**Computed surface energy and mean nearest-neighbour distance across films with (101) faces**

Listed here are 13 films with (101) faces with their surface energy and mean nearest-neighbour distance, each obtained from a PET-MAD-S 1.6 calculation in UPET 0.3.1.

\begin{tabular}{lrrrr}
\hline
crystal & crystal structure & film & surface energy (J/m²) & mean nearest-neighbour distance (Å) \\
\hline
Mn2B(101) & I4/mcm & 8.0 Å & 3.862 & 2.06 \\
W2B(101) & I4/mcm & 9.0 Å & 3.531 & 2.34 \\
Al3Ru2(101) & I4/mmm & 6.0 Å & 2.702 & 2.48 \\
PtW(101) & P4/mmm & 11.4 Å & 2.414 & 2.68 \\
WMoSi4(101) & P4/mmm & 11.9 Å & 2.345 & 2.55 \\
Zr2Si(101) & I4/mcm & 4.1 Å & 1.984 & 2.68 \\
GeO2(101) & rutile & 9.6 Å & 1.732 & 1.81 \\
PdPt(101) & P4/mmm & 11.4 Å & 1.640 & 2.75 \\
V5S4(101) & I4/m & 8.8 Å & 1.601 & 2.32 \\
CuIr2(101) & I4/mcm & 8.8 Å & 1.550 & 2.49 \\
TiO2(101) & rutile & 5.0 Å & 1.082 & 1.81 \\
CuO(101) & P4\_2/mmc & 7.7 Å & 0.797 & 1.85 \\
KInTe2(101) & I4/mcm & 11.3 Å & 0.365 & 2.96 \\
\hline
\end{tabular}

Across these crystals, mean nearest-neighbour distance does not follow surface energy in any obvious way.